### Crystals of space group P-4m2: band gaps

I calculated the band gaps of 6 crystals of space group P-4m2 with HISS, using the unnamed code, and put the results in the table below. The crystal structures come from a prior r2SCAN relaxation. The mean atomic mass in the table is taken from the formula and is not a calculation result.

| crystal | mean atomic mass (u) | band gap (eV) |
|---|---|---|
| CdZnS2 | 60.48 | 3.0 |
| ZnBeSe2 | 58.08 | 3.9 |
| Cd4Te3Se | 113.93 | 1.7 |
| Zn4Te3Se | 90.41 | 2.5 |
| Mg4Te3Se | 69.87 | 3.4 |
| BeCuS2 | 34.17 | 0.0 |

In this set, the mean atomic mass and the band gap don't seem to be connected in any obvious way. Taking only the 3 crystals that contain zinc, the average band gap is 3.1 eV. The remaining crystals average 1.7 eV. The band gap ranges from 0.0 eV for BeCuS2 up to 3.9 eV for ZnBeSe2.